**Crystals of three elements: minimum direct gaps**

The following table gives the minimum direct gaps of 13 crystals of three elements, as calculated with HSE06 in VASP. These calculations were performed on structures relaxed in advance with PBE. Unlike the other columns, the mean atomic mass was derived from the formula of each crystal rather than calculated.

| crystal | structure | minimum direct gap (eV) | mean atomic mass (u) |
|---|---|---|---|
| Cs3Sb2Br9 | P-3m1 | 2.593 | 97.24 |
| Rb2IBr | P4/mmm | 4.450 | 94.44 |
| CsTlCl3 | Fm-3m | 2.330 | 88.73 |
| ZnPbS2 | R-3m | 1.476 | 84.17 |
| Ba2SO | P3m1 | 3.756 | 80.68 |
| TlSbO3 | R-3 | 3.487 | 74.83 |
| Zn2CdS3 | I-4m2 | 2.674 | 56.56 |
| TaVS5 | Pmn2_1 | 1.609 | 56.03 |
| RbKCl2 | P4/mmm | 6.197 | 48.87 |
| Zn3CdO4 | P3m1 | 1.643 | 46.57 |
| LaScO3 | cubic perovskite | 4.175 | 46.37 |
| Zr3Si5C8 | P3m1 | 1.543 | 31.89 |
| Ti2N2O | I4/mmm | 2.064 | 27.95 |

Among these crystals, ZnPbS2 had the smallest minimum direct gap (1.476 eV) and RbKCl2 the largest (6.197 eV). The minimum direct gap did not follow the mean atomic mass in any recognizable way among these crystals. With values of mean atomic mass of 46.57 u and 46.37 u, Zn3CdO4 and LaScO3 were almost alike in this respect, yet their minimum direct gap was clearly different: 1.643 eV for Zn3CdO4 and 4.175 eV for LaScO3. Separating the 3 crystals that contain zinc from the others gave a mean minimum direct gap of 1.931 eV for the former and 3.220 eV for the latter.